Here are 12 crystals that contain tin. Their mean nearest-neighbour distance and density were calculated with MACE-MPA-0 in MACE 0.3.16. The mean atomic mass is not a computed result, it follows from the formula.

```
crystal	mean nearest-neighbour distance (Å)	density (g/cm³)	mean atomic mass (u)
In3Sn (I4/mmm)	3.3749	7.04	115.79
Na2MnSnTe4 (Cm)	2.9623	5.01	91.25
GeSnTeS (P4/mmm)	2.9523	5.53	87.75
GeSn (Fmmm)	2.7346	6.66	95.67
Ni3Ag3Sn2 (P-4m2)	2.7067	9.63	92.14
Au2HgSnSe4 (I-42m)	2.6421	7.38	128.64
SnPbSb2Cl2O4 (Amm2)	2.4086	5.98	70.43
SrGaSnH (P3m1)	2.1920	5.25	69.27
Si6SnC (R3m)	2.1526	3.29	37.40
Na8Ti3SnO12 (C2)	2.1057	3.77	26.59
Mg2TiSn3O10 (Cm)	1.9968	4.88	38.29
SiSn3O8 (Pmm2)	1.9344	6.20	42.68
```

Where the density is higher, the mean atomic mass is mostly higher as well. One exception is SiSn3O8. Its density is higher than that of Na2MnSnTe4 (6.20 g/cm³ vs 5.01 g/cm³), but its mean atomic mass is lower (42.68 u vs 91.25 u). The reason Na2MnSnTe4 comes out less dense than SiSn3O8, despite heavier atoms, is its volume per atom of 30.3 Å³ against 11.4 Å³. Since density is mass per atom divided by volume per atom, the extra room outweighs the extra mass. At 9.63 g/cm³, the density of Ni3Ag3Sn2 is the highest here. The density of Si6SnC, 3.29 g/cm³, is the lowest.